Screening results: density of states near the Fermi level and maximum atomic spin moment for point defects in crystals that contain iron

We ran LDA calculations in GPAW 26.7.0 for 12 point defects in crystals that contain iron. The table gives the resulting density of states near the Fermi level and maximum atomic spin moment for each of them. All calculations start from structures relaxed earlier with PBEsol.

| crystal | crystal structure | defect | DOS within 0.4 eV of the Fermi level (states/eV per atom) | max. spin moment of an atom (μB) |
|---|---|---|---|---|
| FeNi5Pt2 | P4/mmm | 20% Pd | 1.30 | 2.78 |
| Fe3Pt | Cu3Au type | Pb-doped, cell of 32 atoms | 1.29 | 2.39 |
| FeCo | CsCl type | Ge-doped, cell of 32 atoms | 1.06 | 2.58 |
| FeCo2B | Pnma | 25% Mn | 1.04 | 2.33 |
| Fe | bcc | Al-doped, cell of 32 atoms | 1.01 | 2.08 |
| Fe9CoPt2 | P2/m | 11.1% Mn | 1.01 | 2.81 |
| Fe3Sn | Fm-3m | In-doped, cell of 32 atoms | 0.94 | 2.48 |
| FeGe | P6/mmm | 5.56% Si | 0.86 | 1.29 |
| Fe3Ge2 | P-6m2 | 16.7% Al | 0.84 | 2.03 |
| GaFe3 | Cu3Au type | 25% Zn | 0.83 | 2.16 |
| LiFeP | P4/nmm | P vacancy, cell of 23 atoms | 0.58 | 1.40 |
| Li2Fe2AsP | P4mm | Li-on-P antisite, cell of 24 atoms | 0.57 | 1.59 |

At the top of the range, the density of states near the Fermi level of FeNi5Pt2 with 20% Pd is highest, at 1.30 states/eV per atom. At the bottom sits the Li-on-P antisite in Li2Fe2AsP, with 0.57 states/eV per atom. Sorting the table by maximum atomic spin moment shows that the density of states near the Fermi level mostly increases along with it, in the sense that a larger maximum atomic spin moment tends to go with a higher density of states near the Fermi level. An exception to this trend shows up with Fe9CoPt2 with 11.1% Mn and Pb-doped Fe3Pt. Although Fe9CoPt2 with 11.1% Mn has the larger maximum atomic spin moment of the two (2.81 μB against 2.39 μB), its density of states near the Fermi level is lower, at 1.01 states/eV per atom against 1.29 states/eV per atom. We also see an exception in In-doped Fe3Sn compared with FeCo2B with 25% Mn. At 2.48 μB, In-doped Fe3Sn has a larger maximum atomic spin moment than FeCo2B with 25% Mn (2.33 μB), but a lower density of states near the Fermi level (0.94 states/eV per atom against 1.04 states/eV per atom).